**Table of formation energy, Grüneisen parameter, Debye temperature and linear thermal expansion coefficient at 300 K for crystals that contain tellurium**

The table lists the formation energy, Grüneisen parameter, Debye temperature and linear thermal expansion coefficient at 300 K of 6 crystals that contain tellurium, calculated with PBEsol in VASP.

| crystal | structure | formation energy (eV/atom) | Grüneisen parameter at 300 K | elastic Debye temperature (K) | linear thermal expansion at 300 K (×10⁻⁶/K) |
|---|---|---|---|---|---|
| K4Li4Te3S | I4mm | -1.0990 | 1.4 | 228 | 31.5 |
| KLiTe | P6_3/mmc | -1.0205 | 1.0 | 222 | 24.4 |
| Rb2HgSnTe4 | I-42m | -0.5522 | 1.3 | 119 | 28.6 |
| Cd2TeSe | I-42d | -0.4628 | 0.5 | 170 | 4.2 |
| Cd2TeSe | R3m | -0.4519 | 0.6 | 169 | 5.4 |
| TaCu3Te4 | P-43m | -0.2193 | 0.9 | 204 | 12.5 |

Crystals with a higher formation energy mostly have a smaller linear thermal expansion coefficient at 300 K. TaCu3Te4 and Cd2TeSe (I-42d) do not fit. The formation energy is higher for TaCu3Te4 (-0.2193 eV/atom against -0.4628 eV/atom), while the linear thermal expansion coefficient at 300 K of TaCu3Te4 is larger (12.5 ×10⁻⁶/K against 4.2 ×10⁻⁶/K). The highest formation energy in the table belongs to TaCu3Te4 (-0.2193 eV/atom), the lowest to K4Li4Te3S (-1.0990 eV/atom).